The table lists density, minimum direct gap and volume per atom for 8 crystals of four elements, calculated with PBEsol in VASP 6.6.1. The atomic mass column needs no calculation. Each value derives from the formula.

| crystal | structure | density (g/cm³) | minimum direct gap (eV) | mean atomic mass (u) | volume per atom (Å³) |
|---|---|---|---|---|---|
| Ba2HfTiO6 | Pmm2 | 7.270 | 2.7 | 59.7 | 13.636 |
| ZrPbS2F2 | P4mm | 6.612 | 1.8 | 66.8 | 16.766 |
| AlGaIn2N4 | P2_1 | 6.100 | 0.8 | 47.8 | 13.011 |
| YScIn4N6 | Cm | 6.005 | 1.5 | 56.4 | 15.603 |
| Sc3GaInN5 | I4mm | 5.761 | 0.4 | 38.9 | 11.225 |
| LiAg2BrCl2 | P3m1 | 5.148 | 1.7 | 62.2 | 20.079 |
| K2LuAgI6 | Fm-3m | 4.631 | 2.2 | 112.2 | 40.247 |
| K2GaTlBr6 | Fm-3m | 4.018 | 2.0 | 83.2 | 34.375 |

A larger volume per atom mostly goes with a higher mean atomic mass. Exceptions exist, among them YScIn4N6 and Ba2HfTiO6. The volume per atom of YScIn4N6 is larger (15.603 Å³ versus 13.636 Å³), while its mean atomic mass is lower (56.4 u versus 59.7 u). The 3 crystals that contain indium have a mean volume per atom of 13.280 Å³, the rest 25.021 Å³. The largest volume per atom belongs to K2LuAgI6 (40.247 Å³), the smallest to Sc3GaInN5 (11.225 Å³).